All of the numbers in the following table come from calculations with LDA, run in CP2K 2026.2. They give the defect formation energy and gap between filled and empty levels of 21 point defects in crystals that contain sulfur.

| crystal | crystal structure | defect | defect formation energy (eV) | gap between filled and empty levels (eV) |
|---|---|---|---|---|
| MgZn2S3 | P3m1 | S vacancy (next to 4 Zn), cell of 23 atoms | 4.1 | 1.507 |
| ZnS | R3m | S vacancy (site 3 of 5), cell of 39 atoms | 4.0 | 1.718 |
| Mo2TeS3 | P3m1 | S vacancy (site 3 of 3), cell of 23 atoms | 3.7 | 0.021 |
| Mo4Te3Se2S3 | Cm | Mo vacancy (next to 1 S, 2 Se and 3 Te), cell of 23 atoms | 3.6 | 0.000 |
| Cu2ZnSnS4 | I-4 | Sn vacancy, cell of 31 atoms | 3.2 | 0.000 |
| CdSbS2Br | C2/m | Br vacancy, cell of 29 atoms | 3.0 | 0.000 |
| SnS2 | CdI2 type | S-on-Sn antisite, −2.4% biaxial strain in the (0001) plane, cell of 27 atoms | 2.8 | 1.166 |
| Ge3TeSeS | Cm | Se vacancy, cell of 23 atoms | 2.6 | 0.193 |
| Sn4Te2SeS | P2/m | S vacancy, −1.5% biaxial strain in the (001) plane, cell of 31 atoms | 2.3 | 0.000 |
| Cd4Te2SeS | Pmm2 | Te vacancy, cell of 31 atoms | 2.3 | 0.979 |
| MgIn2S4 | spinel | In-on-Mg antisite, cell of 28 atoms | 2.1 | 0.000 |
| AgBiS2 | R-3m | Ag interstitial, cell of 29 atoms | 1.9 | 0.000 |
| Ga4TeSeS2 | P3m1 | Ga-on-Te antisite, cell of 32 atoms | 1.8 | 0.000 |
| BiSCl | Pnma | S vacancy, cell of 23 atoms | 1.6 | 1.442 |
| Al2GaInS6 | R3 | In-on-Al antisite (site 1 of 2), cell of 30 atoms | 1.5 | 1.526 |
| CuBiSCl2 | Cmcm | S interstitial, cell of 31 atoms | 1.0 | 0.667 |
| GeSn2Se5S | Cm | Se-on-Ge antisite, cell of 36 atoms | 0.7 | 0.205 |
| MoSeS | P-6m2 | H interstitial, cell of 25 atoms | 0.7 | 0.000 |
| Cd5Te2SeS2 | R3m | Se-on-S antisite (site 1 of 2), cell of 30 atoms | 0.2 | 0.000 |
| Mo4Se7S | Pm | S-on-Se antisite (site 4 of 7), cell of 24 atoms | −0.6 | 0.742 |
| Mo4Te2Se5S | Pm | Se-on-Te antisite (site 2 of 2), cell of 24 atoms | −0.9 | 0.532 |

Sorting the table by gap between filled and empty levels leaves the values of defect formation energy in no recognisable order, so the two appear unrelated in this set. The mean gap between filled and empty levels is 1.075 eV for the 3 crystals that contain zinc and 0.415 eV for the crystals that remain. A similar gap between filled and empty levels does not guarantee a similar defect formation energy, as the S vacancy in MgZn2S3 and the In-on-Al antisite in Al2GaInS6 show. With 1.507 eV and 1.526 eV, their gap between filled and empty levels hardly differs, but the defect formation energy is 4.1 eV and 1.5 eV respectively. In this example the defects carry no charge, and their energies are for atoms exchanged with the pure elements.